Table of mean nearest-neighbour distance and layer spacing for sheets that contain tungsten

For each of 10 sheets that contain tungsten, the following table gives the mean nearest-neighbour distance and layer spacing as calculated with PBE+D3(BJ) in GPAW 26.7.0.

```
crystal,form,mean nearest-neighbour distance (Å),layer spacing (Å)
W2Te3Se,2 layers,2.672,6.9294
WAsBr,2 layers,2.595,6.2673
WTeS,"turned 180°, S over Te",2.522,7.0589
WMoTe2S2,3 layers,2.512,6.4754
NbWSe2S2,2 layers,2.462,6.0904
W3Se2S4,2 layers,2.436,6.1852
TaWS4,2 layers,2.425,6.0112
WMoSeS3,3 layers,2.422,6.1579
NbW2S6,2 layers,2.412,5.9228
WS3,3 layers,2.204,5.5978
```

Across the table, the mean nearest-neighbour distance ranges from 2.204 Å for WS3 to 2.672 Å for W2Te3Se. Crystals with a larger layer spacing tend to have a larger mean nearest-neighbour distance as well. Compared with W2Te3Se, WTeS has a larger layer spacing (7.0589 Å vs. 6.9294 Å) and still a smaller mean nearest-neighbour distance (2.522 Å vs. 2.672 Å), contrary to the trend.